### Crystals of three elements: calculated degree of spin polarisation near the Fermi level, mean nearest-neighbour distance and maximum atomic spin moment

We calculate the degree of spin polarisation near the Fermi level, mean nearest-neighbour distance and maximum atomic spin moment of 11 crystals of three elements with PBEsol, using VASP 6.6.1, and collect the results in the table below.

| crystal | degree of spin polarisation (%) | mean nearest-neighbour distance (Å) | max. spin moment of an atom (μB) |
|---|---|---|---|
| GdPd3B (Pm-3m) | 5 | 2.3150 | 6.8 |
| FeNiPd2 (P2/m) | 70 | 2.6034 | 3.0 |
| GdIn5Rh (P4/mmm) | 29 | 2.8666 | 6.8 |
| HfVO4 (I-4m2) | 94 | 1.9472 | 1.0 |
| Co5AuSn2 (Amm2) | 59 | 2.5265 | 1.4 |
| FeAuPt2 (P4/mmm) | 65 | 2.7453 | 3.2 |
| MgMnBi (half-Heusler) | 78 | 2.8106 | 3.5 |
| NbCrO4 (Cmmm) | 83 | 1.9666 | 2.7 |
| Co3Ni2Ru (Pmmm) | 31 | 2.4150 | 1.6 |
| VBeN2 (P6_3/mmc) | 22 | 1.9385 | 0.5 |
| VBiO3 (R3m) | 93 | 1.9995 | 1.7 |

If you average the maximum atomic spin moment over the 3 crystals that contain vanadium, you get 1.1 μB. For the remaining crystals you get 3.6 μB. In general, a larger mean nearest-neighbour distance goes with a larger maximum atomic spin moment in this table. The tendency breaks for FeNiPd2 and GdPd3B. With 2.6034 Å against 2.3150 Å, the mean nearest-neighbour distance of FeNiPd2 is larger, yet its maximum atomic spin moment (3.0 μB) is smaller than that of GdPd3B (6.8 μB).